**Crystals of space group P3m1 that contain arsenic: lattice parameter a and density**

The table lists lattice parameter a and density for 19 crystals of space group P3m1 that contain arsenic, calculated with PBE+D3 in CP2K 2026.2. The mean atomic mass is not a calculated result but follows from the formula.

| crystal | a (Å) | mean atomic mass (u) | density (g/cm³) |
|---|---|---|---|
| Al4BiAs3 | 4.14 | 67.71 | 4.4 |
| In6AsP5 | 4.22 | 76.56 | 4.8 |
| Al2GaAs3 | 4.04 | 58.08 | 4.1 |
| Ga2SbAs | 4.21 | 84.03 | 5.3 |
| Ga3AsP2 | 3.93 | 57.67 | 4.4 |
| AlB2AsP2 | 3.47 | 30.91 | 3.4 |
| GaAlAs2 | 4.03 | 61.64 | 4.4 |
| Al3AsP2 | 3.93 | 36.30 | 2.8 |
| Ga2InAs2P | 4.09 | 72.51 | 4.9 |
| GaInAs2 | 4.19 | 83.60 | 5.3 |
| Al2In4Sb3As3 | 4.42 | 91.94 | 5.0 |
| GaInAsP | 4.11 | 72.61 | 4.9 |
| Ga3Sb2As | 4.28 | 87.94 | 5.3 |
| GaBAs2 | 3.70 | 57.59 | 5.2 |
| AlGaInAs3 | 4.13 | 72.72 | 4.8 |
| AlInAsP | 4.09 | 61.92 | 4.2 |
| BiAsPI | 3.91 | 110.44 | 6.6 |
| GaIn2As3 | 4.25 | 87.35 | 5.3 |
| In3AsP2 | 4.25 | 80.22 | 4.9 |

A higher mean atomic mass generally goes with a larger lattice parameter a here, though not in every case. An exception: BiAsPI has a higher mean atomic mass than Al4BiAs3 (110.44 u against 67.71 u), yet its lattice parameter a is smaller (3.91 Å against 4.14 Å). The lattice parameter a ranges from 3.47 Å for AlB2AsP2 to 4.42 Å for Al2In4Sb3As3. Averaged over the 3 crystals that contain antimony, the lattice parameter a is 4.30 Å, against 4.03 Å for the rest.